### Computed effective hole mass, band gap and effective electron mass for a set of single layers

For 10 single layers, the effective hole mass, band gap and effective electron mass were calculated with r2SCAN using GPAW 26.7.0, and the results are given below.

```
crystal       hole mass (mₑ)  band gap (eV)  electron mass (mₑ)
HgSnSe2                 0.75          1.661                 0.4
Ga4TeSe2S               0.23          1.949                 0.2
W2MoTe2Se2S2            0.48          1.484                 0.4
WMoTe2Se2               0.62          1.359                 0.5
VReTe4                  1.05          0.681                 0.8
ScBi2SbTe6              0.89          1.094                 0.3
AlN                     1.47          3.462                 0.5
MgSn3O4                 7.35          3.045                 0.8
Pb8TeSe3S4              0.30          1.708                 0.2
HfSn2Se3S3              0.28          0.806                 0.4
```

- Of all entries, MgSn3O4 has the largest effective hole mass, at 7.35 mₑ, and Ga4TeSe2S the smallest, at 0.23 mₑ.
- For most crystals in the table, a larger effective hole mass is accompanied by a larger effective electron mass.
- One deviation is found for ScBi2SbTe6 and W2MoTe2Se2S2. The effective hole mass is 0.89 mₑ for ScBi2SbTe6 and 0.48 mₑ for W2MoTe2Se2S2, while the effective electron mass is 0.3 mₑ and 0.4 mₑ, so the effective electron mass of ScBi2SbTe6 is smaller despite its larger effective hole mass.